Density, minimum direct gap and mean nearest-neighbour distance of crystals of space group I4/m

This table holds 13 crystals of space group I4/m. The density, minimum direct gap and mean nearest-neighbour distance shown for each were calculated with PBE in CP2K.

```
crystal    density (g/cm³)  minimum direct gap (eV)  mean nearest-neighbour distance (Å)
Ca2TiPbO6             5.47                     1.40                                2.090
Sr2VBiO6              6.14                     0.87                                2.093
Ca2TaBiO6             6.49                     2.68                                2.120
Ca2ScNbO6             4.11                     3.16                                2.101
HfSnPb2O6             9.45                     2.37                                2.204
Ca2LaTaO6             5.57                     3.60                                2.130
Sr2TaGaO6             6.84                     4.15                                2.126
Sr2NbBiO6             6.19                     2.18                                2.169
Ca2HfPbO6             6.71                     2.07                                2.157
TiSnPb2O6             8.37                     1.98                                2.139
HfTiPb2O6             9.17                     2.34                                2.146
Ca2VBiO6              5.35                     0.85                                2.052
Sr2TaBiO6             7.19                     2.77                                2.157
```

Of all entries, HfSnPb2O6 has the highest density, at 9.45 g/cm³, and Ca2ScNbO6 the lowest, at 4.11 g/cm³. A larger mean nearest-neighbour distance tends to come with a higher density here, although the pattern is not strict. Not every pair fits. The density of Sr2NbBiO6 is lower than that of TiSnPb2O6 (6.19 g/cm³ against 8.37 g/cm³), although the mean nearest-neighbour distance of Sr2NbBiO6 is larger (2.169 Å against 2.139 Å). Ca2ScNbO6 and Ca2TiPbO6 do not follow the tendency either: Ca2ScNbO6 has the larger mean nearest-neighbour distance (2.101 Å against 2.090 Å), yet its density is lower (4.11 g/cm³ against 5.47 g/cm³). The 3 crystals that contain hafnium have a mean density of 8.44 g/cm³. For the others the mean is 6.17 g/cm³. Moving one element down its group gives Sr2VBiO6 6.14 g/cm³, Sr2NbBiO6 6.19 g/cm³, Sr2TaBiO6 7.19 g/cm³. The density increases throughout.

These results do not show that every crystal here can be made, and a few exist only on paper.